Crystals of space group C2/m that contain gallium: calculated band gaps

Calculated values of the band gaps for 8 crystals of space group C2/m that contain gallium are summarized below. The calculations used PBEsol as implemented in CP2K. The geometries were taken from a preceding relaxation with r2SCAN. The mean atomic mass in the table is not a result of the calculations but follows directly from the formula.

\begin{tabular}{lrr}
\hline
crystal & band gap (eV) & mean atomic mass (u) \\
\hline
Al2Ga2SnO8 & 2.84 & 33.9 \\
GaInTe3 & 0.00 & 113.5 \\
Al2Ga2SiO8 & 3.51 & 26.9 \\
Al2Ga2GeO8 & 3.03 & 30.3 \\
GaInO3 & 1.38 & 46.5 \\
Ti3Al2Ga & 0.00 & 44.5 \\
GaInSe3 & 0.00 & 84.3 \\
Ga2O3 & 2.15 & 37.5 \\
\hline
\end{tabular}

For Al2Ga2SiO8 3.51 eV, Al2Ga2GeO8 3.03 eV, Al2Ga2SnO8 2.84 eV, which varies one element down a group of the periodic table, each step lowers the band gap. In general, the mean atomic mass is lower where the band gap is larger, with some exceptions. An example that departs from the trend is GaInO3. Its band gap of 1.38 eV lies above the 0.00 eV of Ti3Al2Ga, yet its mean atomic mass is higher: 46.5 u against 44.5 u. Averaged over the 5 crystals that contain oxygen, the band gap is 2.58 eV. For the remaining crystals, the average is 0.00 eV.